Computed minimum direct gap and electron affinity of films that contain oxygen

This table collects calculated minimum direct gap and electron affinity for 6 films that contain oxygen. The method throughout is RPBE, and the program is GPAW 26.7.0. All structures were first relaxed with LDA. Only then were the listed properties calculated, with a different method.

| crystal | crystal structure | film | minimum direct gap (eV) | electron affinity (eV) |
|---|---|---|---|---|
| AlGa3O6(100) | – | 12 Å, Al at the surface | 2.8 | 3.849 |
| TiO2(110) | P4_2/mnm | 12.9 Å | 2.2 | 5.032 |
| Ta2O5(110) | Cmmm | 11.0 Å | 2.7 | 4.108 |
| Ga3InO6(100) | – | 12 Å, In at the surface | 2.4 | 4.218 |
| Ga2O3(100) | – | 12 Å, Ga at the surface | 2.5 | 4.491 |
| Si2N2O(010) | Cmc2_1 | 11.0 Å | 3.4 | 3.152 |

Among these crystals the electron affinity is largest for TiO2(110) and smallest for Si2N2O(010), with values of 5.032 eV and 3.152 eV. Broadly, the electron affinity moves against the minimum direct gap: a larger minimum direct gap mostly goes with a smaller electron affinity. One exception is Ga2O3(100). Its minimum direct gap is larger than that of Ga3InO6(100) (2.5 eV against 2.4 eV), yet its electron affinity is larger (4.491 eV against 4.218 eV).